## Films with (001) faces, ionisation energy and minimum direct gap

The table lists the ionisation energy and minimum direct gap of 11 films with (001) faces, calculated with WC in GPAW. The geometries come from an earlier relaxation with PBE.

| crystal | crystal structure | film | ionisation energy (eV) | minimum direct gap (eV) |
|---|---|---|---|---|
| Ti3Se2O4(001) | – | 7 Å, Se at the surface | 6.17 | 0.542 |
| PbSe(001) | rock salt | 15.5 Å | 4.60 | 0.669 |
| BiS2(001) | C2/m | 13.2 Å | 4.91 | 1.345 |
| Si(001) | diamond | 8.2 Å, H-capped | 5.14 | 1.413 |
| KNaSe(001) | Pnma | 8.8 Å | 3.33 | 1.819 |
| MgTi2O5(001) | Cmcm | 10.1 Å | 6.18 | 2.436 |
| TeO2(001) | P2_12_12_1 | 17.6 Å | 6.97 | 2.965 |
| SiO2(001) | P4_12_12 | 5.3 Å | 7.74 | 3.666 |
| LiAlO2(001) | P4_12_12 | 7.9 Å | 6.30 | 3.733 |
| TaAlO4(001) | C2/m | 12.4 Å | 6.90 | 3.926 |
| MgF2(001) | rutile | 7.7 Å | 7.80 | 6.064 |

The minimum direct gap and the ionisation energy tend to rise together. Compare KNaSe(001) with Ti3Se2O4(001): the minimum direct gap is 1.819 eV and 0.542 eV, so KNaSe(001) has the larger minimum direct gap. The ionisation energy of KNaSe(001) (3.33 eV) is nevertheless lower than that of Ti3Se2O4(001) (6.17 eV). The same deviation also occurs for LiAlO2(001) and TeO2(001). With 3.733 eV, LiAlO2(001) has the larger minimum direct gap of the two (TeO2(001): 2.965 eV), yet its ionisation energy of 6.30 eV is lower than the 6.97 eV of TeO2(001). The 3 crystals that contain selenium have a mean minimum direct gap of 1.010 eV. The others have a mean of 3.194 eV. The largest minimum direct gap belongs to MgF2(001) (6.064 eV), the smallest minimum direct gap to Ti3Se2O4(001) (0.542 eV).